### Computed values for crystals of space group P3m1 that contain phosphorus: volume per atom and density

For 19 crystals of space group P3m1 that contain phosphorus, we collect here the volume per atom and density as calculated with MACE-MPA-0 using MACE 0.3.16.

| crystal | volume per atom (Å³) | density (g/cm³) |
|---|---|---|
| GaIn2P3 | 24.84 | 4.371 |
| Al3In3AsP5 | 23.96 | 3.784 |
| Ga2BP3 | 17.68 | 3.807 |
| GaBSbP | 19.92 | 4.861 |
| AlIn3PN3 | 16.65 | 5.540 |
| AlGaAsP | 22.07 | 3.812 |
| GaInSbP | 28.68 | 4.881 |
| AlGa3P4 | 20.96 | 3.565 |
| Al2GaSbP2 | 23.41 | 3.634 |
| Ga2AsP | 22.30 | 4.568 |
| FeMoBiP | 16.74 | 9.717 |
| Al6AsP5 | 21.09 | 2.571 |
| B3SbAsP | 14.66 | 4.909 |
| B6Sb2P3N | 12.82 | 4.483 |
| SrZn2AsP | 21.99 | 4.897 |
| AlGaInP3 | 22.70 | 3.712 |
| Al2GaAsP2 | 21.62 | 3.335 |
| ZnSiP2 | 19.65 | 3.283 |
| GaB2PN2 | 9.65 | 4.314 |

Of all entries, FeMoBiP shows the highest density, 9.717 g/cm³, and Al6AsP5 the lowest, 2.571 g/cm³. No obvious connection between the volume per atom and the density emerges from these values. To get the density of a crystal, divide its mean atomic mass by its volume per atom. If the mass is in u and the volume in Å³, multiplying by 1.6605 gives g/cm³. The volume per atom of AlIn3PN3, 16.65 Å³, is close to that of FeMoBiP, 16.74 Å³. Their density values, however, are clearly apart (5.540 g/cm³ for AlIn3PN3 and 9.717 g/cm³ for FeMoBiP).